Maximum zone-centre phonon frequency without LO shift, transverse speed of sound and mean nearest-neighbour distance of crystals that contain gallium

Below, maximum zone-centre phonon frequency without LO shift, transverse speed of sound and mean nearest-neighbour distance for 16 crystals that contain gallium. All of it was calculated in VASP at the LDA level.

| crystal | max. phonon at Γ, no LO shift (cm⁻¹) | transverse speed of sound (km/s) | mean nearest-neighbour distance (Å) |
|---|---|---|---|
| GaInCu2O4 (P2/m) | 706 | 2.8 | 1.872 |
| Al2Ga2InP5 (Imm2) | 460 | 3.5 | 2.367 |
| GaIn3SbP3 (R3m) | 315 | 2.5 | 2.471 |
| Al4GaP5 (Imm2) | 452 | 4.2 | 2.351 |
| Al2GaSbAs2 (P3m1) | 370 | 2.8 | 2.472 |
| GaB2PN2 (I-4m2) | 941 | 6.2 | 1.760 |
| AlGa2N3 (P3m1) | 764 | 4.6 | 1.907 |
| Mg2GaAgTe4 (I-42m) | 269 | 1.7 | 2.662 |
| VGaO4 (Cmcm) | 968 | 3.6 | 1.741 |
| GaBSbP (P3m1) | 677 | 3.6 | 2.135 |
| Al4GaAs5 (Imm2) | 367 | 3.2 | 2.440 |
| Ga3SbAsP (Imm2) | 339 | 2.8 | 2.436 |
| GaInAg2Te4 (Fmm2) | 211 | 1.6 | 2.669 |
| AlGaIn2Sb4 (P-4m2) | 317 | 2.2 | 2.688 |
| GaInN2 (P-4m2) | 630 | 3.4 | 1.997 |
| AlGaAu2O4 (R-3m) | 739 | 2.6 | 1.976 |

Crystals with a higher transverse speed of sound tend to have a higher maximum zone-centre phonon frequency without LO shift as well, though not in every case. The trend fails for Al4GaP5 and AlGaAu2O4. Al4GaP5 leads in transverse speed of sound, 4.2 km/s to 2.6 km/s, and yet its maximum zone-centre phonon frequency without LO shift of 452 cm⁻¹ is lower than the 739 cm⁻¹ of AlGaAu2O4. The same thing happens with Al2Ga2InP5 and GaInCu2O4. Al2Ga2InP5 has the higher transverse speed of sound of the two, 3.5 km/s compared with 2.8 km/s, and still its maximum zone-centre phonon frequency without LO shift of 460 cm⁻¹ is lower than that of GaInCu2O4, which is 706 cm⁻¹. GaB2PN2 has the highest transverse speed of sound in the table, 6.2 km/s, while GaInAg2Te4 has the lowest, 1.6 km/s.